Computed distance to the site's neighbours and change in volume per atom in point defects in crystals that contain tin

The following table gives the distance to the site's neighbours and change in volume per atom of 17 point defects in crystals that contain tin. Every value in it was calculated with MACE-MPA-0+D3(BJ) in MACE.

\begin{tabular}{lrrrr}
\hline
crystal & crystal structure & defect & mean distance to neighbours (Å) & change in volume (\%) \\
\hline
Sr2SnO4 & Cmce & V-doped, cell of 28 atoms & 1.96 & -2.81 \\
HfSn3O8 & Pmmm & V-doped, cell of 24 atoms & 1.99 & -2.03 \\
SnSbPS6 & R3 & Ga-doped, cell of 36 atoms & 2.52 & -1.85 \\
Sn3Se4S2 & P-3m1 & 12.5\% P & 2.59 & -1.84 \\
PtSnSe3S & Pm & 12.5\% Al & 2.55 & -1.39 \\
TiSn2SeS5 & P3m1 & As-doped, cell of 36 atoms & 2.65 & -1.00 \\
HfSnS4 & P3m1 & 25\% P & 2.59 & -0.43 \\
ZrSn2Se2S4 & P3m1 & Nb-doped, cell of 36 atoms & 2.57 & -0.40 \\
HfSnO4 & Cmmm & W-doped, +1.6\% biaxial strain in the (100) plane, cell of 24 atoms & 2.11 & 0.14 \\
HfSi2SnO8 & I-4m2 & Sb-doped, cell of 48 atoms & 2.22 & 0.79 \\
Si2SnN4 & Cc & C-doped, cell of 28 atoms & 1.82 & 0.80 \\
Sn2SeS3 & C2/m & 8.33\% As & 2.69 & 1.08 \\
Si4SnC5 & R3m & B-doped, cell of 30 atoms & 1.94 & 1.19 \\
Si2Ge3SnN8 & Pm & Ga-doped, cell of 42 atoms & 1.94 & 1.37 \\
PtSnSeS3 & P3m1 & Bi-doped, −0.8\% biaxial strain in the (0001) plane, cell of 24 atoms & 3.03 & 1.55 \\
SiSnS4 & P-4m2 & As-doped, cell of 24 atoms & 2.37 & 1.57 \\
Sn3SeS5 & P3m1 & Te-doped, cell of 36 atoms & 2.85 & 1.80 \\
\hline
\end{tabular}

Here change in volume per atom and distance to the site's neighbours do not follow each other in any obvious way. I would single out Bi-doped PtSnSeS3 and As-doped SiSnS4: close in change in volume per atom (1.55 %, 1.57 %), clearly apart in distance to the site's neighbours (3.03 Å, 2.37 Å). The 10 crystals that contain sulfur have a mean distance to the site's neighbours of 2.64 Å, the others one of 2.00 Å.